Exercise: comparing density of states near the Fermi level and work function across films that contain gallium

Let us work through a set of 6 films that contain gallium. Their density of states near the Fermi level and work function were calculated with the unnamed code at the r2SCAN+SOC level and are listed below. The structures used here were relaxed beforehand with r2SCAN.

| crystal | crystal structure | film | DOS within 0.2 eV of the Fermi level (states/eV per atom) | work function (eV) |
|---|---|---|---|---|
| Ti2GaC(11-20) | P6_3/mmc | 4.6 Å | 0.677 | 3.66 |
| Sc4GaPt3(11-20) | R-3m | 11.6 Å | 0.561 | 3.77 |
| CaGaPt(010) | Pnma | 8.8 Å | 0.531 | 3.56 |
| HfGaNi(10-10) | P-62m | 17.6 Å | 0.443 | 4.07 |
| TiGa3(111) | Cu3Au type | 11.4 Å | 0.291 | 4.32 |
| Li2GaAu(110) | F-43m | 8.7 Å | 0.245 | 3.92 |

The work function ranges from 3.56 eV for CaGaPt(010) up to 4.32 eV for TiGa3(111). Comparing the columns, crystals with a higher density of states near the Fermi level mostly have a smaller work function. A departure from this is found for Ti2GaC(11-20) and CaGaPt(010). Although the density of states near the Fermi level of Ti2GaC(11-20) is higher (0.677 states/eV per atom versus 0.531 states/eV per atom), its work function is larger (3.66 eV versus 3.56 eV).